**Crystals of space group Pmn2_1 that contain bismuth and their band gap and formation energy**

The table lists 6 crystals of space group Pmn2_1 that contain bismuth together with their band gap and formation energy, as calculated with r2SCAN in GPAW. The mean atomic mass in the table follows from the formula alone, so no calculation was needed for it.

```
crystal    band gap (eV)  mean atomic mass (u)  formation energy (eV/atom)
GaNiIrBi            0.00                132.40                      -0.098
InPd2Bi             0.00                134.16                      -0.398
Bi2Se2IBr           1.81                130.45                      -0.626
CdBi2O6             0.33                 69.60                      -0.906
ZnBi2O6             0.28                 64.37                      -0.949
LaIn2BiO6           3.29                 67.35                      -2.151
```

As a rough rule here, the higher the formation energy, the smaller the band gap. A case that breaks the pattern is Bi2Se2IBr next to ZnBi2O6. Its formation energy is higher, -0.626 eV/atom compared with -0.949 eV/atom, and still its band gap is larger, 1.81 eV compared with 0.28 eV.